## Calculated minimum optical phonon frequency, formation energy and maximum zone-centre phonon frequency without LO shift of crystals that contain indium

Using MACE 0.3.16 and MACE-MPA-0, we obtained the minimum optical phonon frequency, formation energy and maximum zone-centre phonon frequency without LO shift of 14 crystals that contain indium, listed in the table that follows.

| crystal | structure | min. optical phonon at Γ (cm⁻¹) | formation energy (eV/atom) | max. phonon at Γ, no LO shift (cm⁻¹) |
|---|---|---|---|---|
| ZrZn2In | P4/mmm | 101 | -0.2966 | 197 |
| GaIn2N3 | P-3m1 | 76 | 0.1911 | 526 |
| InAu2 | I4/mmm | 68 | -0.1626 | 140 |
| ScAl2InN4 | P3m1 | 52 | -1.0588 | 743 |
| GaInSbP | P222_1 | 49 | -0.1826 | 301 |
| InBSb2 | Cm | 47 | 0.4712 | 481 |
| LiInSe2 | P3m1 | 43 | -0.8192 | 379 |
| In2Au2Pd | P-3m1 | 38 | -0.2147 | 137 |
| InSb | wurtzite | 35 | -0.1227 | 173 |
| ScIn3Cu4O8 | P2/m | 33 | -1.5721 | 659 |
| InCuO | P4_322 | 21 | -0.5588 | 499 |
| InSn3 | I-42d | 16 | 0.0304 | 125 |
| In2Cu3Ag | Amm2 | -37 | 0.0644 | 174 |
| In4CdAs4O | R3m | -46 | -0.3691 | 477 |

Looking at the minimum optical phonon frequency, the largest value belongs to ZrZn2In (101 cm⁻¹) and the smallest to In4CdAs4O (-46 cm⁻¹). The maximum zone-centre phonon frequency without LO shift and the minimum optical phonon frequency vary largely independently of each other across the table. The mean minimum optical phonon frequency is 3 cm⁻¹ among the 3 entries that contain oxygen and 44 cm⁻¹ among those that do not.

Where the table shows a negative phonon frequency, that frequency is in fact imaginary, and the structure is not stable in the form computed here.